# Films with (10-11) faces: work function and density of states near the Fermi level

The values in the table come from PBEsol calculations in the unnamed code and give the work function and density of states near the Fermi level of 13 films with (10-11) faces.

| crystal | crystal structure | film | work function (eV) | DOS within 0.2 eV of the Fermi level (states/eV per atom) |
|---|---|---|---|---|
| Zr2TiB6(10-11) | – | 13 Å, Ti at the surface | 4.740 | 0.25 |
| Mn2Al3B10(10-11) | – | 10 Å, Mn at the surface | 4.707 | 0.30 |
| AgAu4(10-11) | R-3m | 9.9 Å | 5.054 | 0.30 |
| VB2(10-11) | – | 8 Å, V at the surface | 4.722 | 0.37 |
| BaSi2(10-11) | P6/mmm | 8.7 Å | 3.185 | 0.44 |
| Ta18Al19Ga2(10-11) | – | 13 Å, Ga at the surface | 4.040 | 0.62 |
| GeSb2Te4(10-11) | R-3m | 7.3 Å | 4.861 | 0.66 |
| ZrCo6Si6(10-11) | P6/mmm | 7.3 Å | 5.032 | 0.76 |
| Th2Cu3Au(10-11) | – | 10 Å, Au at the surface | 3.697 | 0.84 |
| AlGaFe3(10-11) | R-3m | 4.2 Å | 4.480 | 0.89 |
| Fe4Sn3Pb(10-11) | – | 8 Å, Pb at the surface | 4.192 | 0.94 |
| Co2Ni2Cu(10-11) | R-3m | 4.2 Å | 4.787 | 1.30 |
| Ti(10-11) | P6/mmm | 6.8 Å | 4.098 | 1.83 |

AgAu4(10-11) has the largest work function in the table, 5.054 eV, and BaSi2(10-11) has the smallest, 3.185 eV. In this table, the density of states near the Fermi level does not follow the work function in any clear way. With 4.722 eV and 4.787 eV, the work function of VB2(10-11) and Co2Ni2Cu(10-11) is almost equal, while the density of states near the Fermi level is 0.37 states/eV per atom for VB2(10-11) and 1.30 states/eV per atom for Co2Ni2Cu(10-11).